### Effective electron mass, minimum direct gap and effective hole mass for a set of crystals that contain selenium

For 12 crystals that contain selenium, the effective electron mass, minimum direct gap and effective hole mass were calculated with PBE using CP2K. The results are given below. Prior to these calculations, the structures were relaxed with r2SCAN. The mean atomic mass in the table is taken from the chemical formula, not from the calculations.

| crystal | electron mass (mₑ) | minimum direct gap (eV) | hole mass (mₑ) | mean atomic mass (u) |
|---|---|---|---|---|
| Zr3HfSe8 (P1) | 0.700 | 0.77 | 0.34 | 90 |
| HfSiSe4 (I4_1/amd) | 0.196 | 0.80 | 0.84 | 87 |
| Mg3Pb3Se4S2 (P4mm) | 0.254 | 1.06 | 0.36 | 90 |
| CdPbSeS (P3m1) | 0.272 | 0.77 | 0.49 | 108 |
| Zn2Cd4Se3S3 (P3m1) | 0.099 | 0.73 | 0.29 | 76 |
| ZnSe (wurtzite) | 0.099 | 1.30 | 0.26 | 72 |
| Zr3HfSe8 (Amm2) | 0.568 | 0.44 | 0.26 | 90 |
| Mg2Cd4Se3S3 (P3m1) | 0.134 | 1.06 | 0.40 | 69 |
| Ge2SnTe2Se (P3m1) | 0.290 | 0.56 | 0.22 | 100 |
| Cd4Te2SeS (Pm) | 0.068 | 0.57 | 0.18 | 102 |
| Cd6Te4SeS (P3) | 0.061 | 0.40 | 0.16 | 108 |
| Zn3Se2S (Cmc2_1) | 0.122 | 1.58 | 0.33 | 64 |

The minimum direct gap ranges from 0.40 eV for Cd6Te4SeS to 1.58 eV for Zn3Se2S. Where the mean atomic mass is higher, the minimum direct gap is usually smaller. CdPbSeS and Zr3HfSe8 (Amm2) run against this tendency: CdPbSeS has the higher mean atomic mass (108 u against 90 u), yet its minimum direct gap is larger (0.77 eV against 0.44 eV). Crystals that contain zinc, 3 in number, average a minimum direct gap of 1.20 eV. The rest average 0.71 eV.